## Table of ionisation energy and band gap for sheets that contain oxygen

The table lists the ionisation energy and band gap of 9 sheets that contain oxygen. All values were calculated with HSE06@PBE in GPAW 26.7.0. r2SCAN+rVV10 was used for the preceding structure relaxation.

```
crystal            form  ionisation energy (eV)  band gap (eV)
Hg2MoO4    single layer                   7.657            3.5
GeO            3 layers                   5.329            2.0
SnPHO3     single layer                   6.842            5.1
HfSnO3         2 layers                   5.483            3.3
NbSn2BiO6  single layer                   6.054            3.9
SnPbO2     single layer                   5.290            3.4
B2O3           4 layers                   8.708            6.8
CdH2O2         4 layers                   5.538            3.5
MgH2O2         2 layers                   5.856            5.0
```

Of all entries, B2O3 shows the highest ionisation energy (8.708 eV). The lowest ionisation energy belongs to SnPbO2 (5.290 eV). The band gap and the ionisation energy tend to rise together. Some crystals do not follow this. MgH2O2 and Hg2MoO4 do not fit the tendency. The band gap is 5.0 eV for MgH2O2 and 3.5 eV for Hg2MoO4. The ionisation energy is 5.856 eV for MgH2O2 and 7.657 eV for Hg2MoO4, so the ionisation energy of MgH2O2 is lower.